The table collects GFN1-xTB results from tblite for the density and volume per atom of 16 crystals that contain tantalum. The calculations do not produce the mean atomic mass, which follows from the chemical formula.

| crystal | structure | density (g/cm³) | mean atomic mass (u) | volume per atom (Å³) |
|---|---|---|---|---|
| TaW7 | P-4m2 | 17.62 | 183.5 | 17.287 |
| TaW7 | Im-3m | 18.40 | 183.5 | 16.557 |
| TaNbW12 | Cmmm | 17.57 | 177.1 | 16.739 |
| TaNb6 | I4/mmm | 9.34 | 105.5 | 18.745 |
| TaMo3Se3S5 | Pm | 6.63 | 72.2 | 18.087 |
| TaMo3Se2S6 | Pm | 6.37 | 68.3 | 17.798 |
| TaMo3Se2S6 | P3m1 | 6.28 | 68.3 | 18.040 |
| TaSi5Ge6 | Pmm2 | 4.56 | 63.1 | 22.968 |
| TaSi3Ge2C2 | Cm | 6.39 | 54.3 | 14.107 |
| TaSi5Ge3C3 | P3m1 | 4.86 | 47.9 | 16.385 |
| TaSi3C4 | Cm | 5.77 | 39.2 | 11.268 |
| Ta2NbSi9C12 | P31m | 4.94 | 35.5 | 11.931 |
| ZrTa2Si9C12 | P31m | 4.86 | 35.4 | 12.111 |
| HfTaSi8C10 | Cm | 4.87 | 35.2 | 12.012 |
| TaSi5C6 | Pm | 4.65 | 32.8 | 11.711 |
| TaSi8SnC10 | R3m | 4.56 | 32.2 | 11.726 |

- The volume per atom ranges from 11.268 Å³ for TaSi3C4 to 22.968 Å³ for TaSi5Ge6.
- A higher mean atomic mass largely goes together with a larger volume per atom, though not for every pair of crystals.
- TaW7 (Im-3m) departs from this trend: its mean atomic mass is higher than that of TaSi5Ge6 (183.5 u against 63.1 u), yet its volume per atom is smaller (16.557 Å³ against 22.968 Å³).
- Averaged over the 8 crystals that contain carbon, the volume per atom is 12.656 Å³, compared with 18.278 Å³ for the rest.